Calculated elastic constant C44, Poisson's ratio, density and Young's modulus of elemental crystals

The table lists elastic constant C44, Poisson's ratio, density and Young's modulus for 11 elemental crystals, calculated with AM05 in VASP.

```
crystal,C44 (GPa),Poisson's ratio,density (g/cm³),Young's modulus (GPa)
K (fcc),2.68,0.340,0.875,3.3
Li (bcc),10.83,0.358,0.563,11.4
Sn (fcc),19.15,0.445,7.479,18.6
Sn (I4/mmm),15.35,0.388,7.550,37.3
Au (fcc),36.97,0.431,19.340,71.0
Ge (diamond),57.10,0.211,5.191,113.6
Si (diamond),74.30,0.226,2.321,152.6
Cu (fcc),94.84,0.336,9.309,160.3
Hf (P6/mmm),52.67,0.260,13.908,166.0
Fe (fcc),269.77,0.249,9.433,477.4
Ru (fcc),271.54,0.255,12.624,509.0
```

Density and Young's modulus tend to move together here. Crystals with a higher density mostly show a higher Young's modulus. Sn (I4/mmm) and Si do not follow this tendency. Sn (I4/mmm) has the higher density (7.550 g/cm³ against 2.321 g/cm³), but its Young's modulus is lower (37.3 GPa against 152.6 GPa).